For 10 crystals of space group R-3m, I ran PBEsol calculations in Quantum ESPRESSO 7.5 and collected the minimum optical phonon frequency, maximum zone-centre phonon frequency without LO shift and band gap in the table below.

| crystal | min. optical phonon at Γ (cm⁻¹) | max. phonon at Γ, no LO shift (cm⁻¹) | band gap (eV) |
|---|---|---|---|
| CaPbS2 | 76 | 251 | 1.6 |
| NiCu | 139 | 301 | 0.0 |
| AuIrS2 | 78 | 462 | 0.9 |
| RhRu | 127 | 217 | 0.0 |
| Li5NCl2 | 104 | 656 | 2.0 |
| CaAs2C | 90 | 1104 | 0.5 |
| B6P | 324 | 1055 | 2.4 |
| ScAuTe2 | 44 | 250 | 0.0 |
| CaGeN2 | 126 | 957 | 0.8 |
| Sr2BIN2 | 49 | 1725 | 2.5 |

There is a tendency for the maximum zone-centre phonon frequency without LO shift to be higher where the band gap is larger. An exception to this is CaPbS2 compared with CaAs2C. Its band gap is larger (1.6 eV against 0.5 eV), and still its maximum zone-centre phonon frequency without LO shift (251 cm⁻¹) is lower than that of CaAs2C (1104 cm⁻¹).